Volume per atom and density of states near the Fermi level of crystals of space group Cmmm

Below, 9 crystals of space group Cmmm are listed together with their volume per atom and density of states near the Fermi level. All values were computed in GPAW with PBE.

| crystal | volume per atom (Å³) | DOS within 0.2 eV of the Fermi level (states/eV per atom) |
|---|---|---|
| ZrHf | 22.6 | 1.64 |
| Al2Mo | 15.3 | 0.74 |
| TiNbGe2 | 16.6 | 0.56 |
| CaYAl8 | 20.6 | 0.54 |
| W5Mo | 16.1 | 0.49 |
| HfTiN | 14.0 | 0.46 |
| ZrHfN | 15.9 | 0.45 |
| TaAsTe4 | 31.2 | 0.40 |
| ZrGa2 | 18.0 | 0.35 |

A comparison of the density of states near the Fermi level and volume per atom columns reveals no consistent trend. ZrHf and ZrGa2 mark the two ends of the density of states near the Fermi level range, at 1.64 states/eV per atom and 0.35 states/eV per atom respectively.